## Table of density and volume per atom for elemental crystals

This section reports calculated values of the density and volume per atom for 13 elemental crystals. All calculations were carried out in VASP 6.6.1 at the BEEF-vdW level.

```
crystal       density (g/cm³)  volume per atom (Å³)
W (bcc)                 18.82                  16.2
Te (R-3m)                6.27                  33.8
Pb (fcc)                10.42                  33.0
Sr (hcp)                 2.58                  56.4
Os (hcp)                22.07                  14.3
Mg (hcp)                 1.76                  22.9
Sn (diamond)             5.20                  37.9
Ge (diamond)             4.95                  24.4
Ag (fcc)                 9.65                  18.6
Sb (bcc)                 7.23                  28.0
Pt (fcc)                20.34                  15.9
Au (fcc)                17.59                  18.6
Ni (fcc)                 8.82                  11.1
```

As a rule, though not without exceptions, a larger volume per atom is accompanied by a lower density. Against this tendency, Te has a larger volume per atom than Mg (33.8 Å³ and 22.9 Å³) but a higher density (6.27 g/cm³ and 1.76 g/cm³).

Te has the larger volume per atom, yet it is denser than Mg. Its atoms are heavier on average (128 u against 24 u), and that accounts for the difference in density. Another case of this kind concerns W and Ni. The volume per atom of W, at 16.2 Å³, is larger than the 11.1 Å³ found for Ni. Nevertheless, its density is higher, with 18.82 g/cm³ compared with 8.82 g/cm³. W is denser than Ni even though its volume per atom is larger. The reason is that its atoms are heavier on average, 184 u against 59 u, and density is the mean atomic mass divided by the volume per atom. Among the entries, Sr has the largest volume per atom, at 56.4 Å³, and Ni has the smallest volume per atom, at 11.1 Å³.